For this screening we calculated the band gap and effective electron mass of 9 crystals that contain bromine using PBE+D3(BJ) as implemented in VASP 6.6.1, and the results are collected in the table. Mean atomic masses are included for reference. They come from the formulas, not from the calculations.

| crystal | structure | mean atomic mass (u) | band gap (eV) | electron mass (mₑ) |
|---|---|---|---|---|
| CuBiI2Br2 | P2/m | 114 | 0.4 | 0.442 |
| GaCuBr2Cl2 | Cm | 61 | 0.6 | 0.466 |
| NbSe2Br2 | P-1 | 82 | 0.8 | 1.189 |
| SnBr2F2 | Cmmm | 63 | 1.2 | 0.385 |
| YTaIBr7 | P1 | 96 | 1.2 | 1.514 |
| Cs2SnPbBr3Cl3 | Pm | 94 | 1.2 | 0.203 |
| ZrBrN | R-3m | 62 | 1.4 | 0.850 |
| Au2IBr | I4_1md | 150 | 1.7 | 0.198 |
| CsCaBr3 | P6_3/mmc | 83 | 4.2 | 0.684 |

At the top of the range, the band gap of CsCaBr3 is largest, at 4.2 eV. At the bottom sits CuBiI2Br2, with 0.4 eV. We see no clear connection between the mean atomic mass and the band gap across these crystals. NbSe2Br2 and CsCaBr3 have nearly the same mean atomic mass (82 u and 83 u), but their values of band gap differ clearly: 0.8 eV against 4.2 eV.